Table of gap between filled and empty levels and maximum atomic spin moment for point defects in crystals that contain oxygen

CP2K was used to calculate gap between filled and empty levels and maximum atomic spin moment at the PBE level for 6 point defects in crystals that contain oxygen, and the table reports the values obtained. Prior to these calculations, all structures were relaxed with PBEsol.

| crystal | crystal structure | defect | gap between filled and empty levels (eV) | max. spin moment of an atom (μB) |
|---|---|---|---|---|
| ZnO | wurtzite | 4.17% N | 0.000 | 0.39 |
| Li2TaNbO6 | R3 | Sn-doped, cell of 40 atoms | 0.000 | 0.12 |
| CdSnO3 | R32 | 8.33% N | 0.000 | 0.75 |
| CdO | rock salt | Cd vacancy, cell of 31 atoms | 0.000 | 0.18 |
| NaFeO2 | C2/m | Ag-doped, cell of 32 atoms | 0.020 | 4.03 |
| WO3 | ReO3 type | W vacancy, cell of 31 atoms | 0.000 | 0.87 |

The largest value of maximum atomic spin moment is found for Ag-doped NaFeO2, the smallest for Sn-doped Li2TaNbO6. The two values are 4.03 μB and 0.12 μB. In general, where the gap between filled and empty levels is larger, the maximum atomic spin moment is larger too.